The 13 crystals that contain arsenic in the table below are compared by their shear modulus, density and Debye temperature, which were computed with UPET 0.3.1 at the PET-OMat-S level.

\begin{tabular}{lrrr}
\hline
crystal & shear modulus (GPa) & density (g/cm³) & elastic Debye temperature (K) \\
\hline
B3AsP2 (Pmm2) & 136.9 & 3.76 & 849.7 \\
GaB3SbAs3 (R3m) & 67.8 & 5.34 & 452.3 \\
Al7As5P2 (R3m) & 41.4 & 3.26 & 415.8 \\
TiAs (rock salt) & 49.9 & 5.82 & 375.5 \\
Al2InAs3 (Cmc2\_1) & 33.4 & 4.30 & 314.1 \\
CoAgAs4 (P2\_1/c) & 42.7 & 7.18 & 309.7 \\
GaAlAs2 (P4/mmm) & 33.0 & 5.36 & 309.0 \\
GaB2Sb2As (P3m1) & 34.7 & 5.68 & 302.9 \\
MgSiSbAs (I2\_12\_12\_1) & 22.4 & 3.79 & 268.4 \\
ScAlAs2 (R3m) & 15.1 & 3.52 & 234.8 \\
CuAgAs2S2 (Pmn2\_1) & 17.6 & 4.90 & 227.5 \\
ZnAg2HgAs2S6 (P1) & 15.5 & 5.01 & 206.3 \\
AlIn2As2N (Imm2) & 13.3 & 5.31 & 191.3 \\
\hline
\end{tabular}

Of all the crystals in the table, CoAgAs4 has the highest density at 7.18 g/cm³, while Al7As5P2 has the lowest density at 3.26 g/cm³. For these crystals, the density and the shear modulus vary without any clear connection to each other.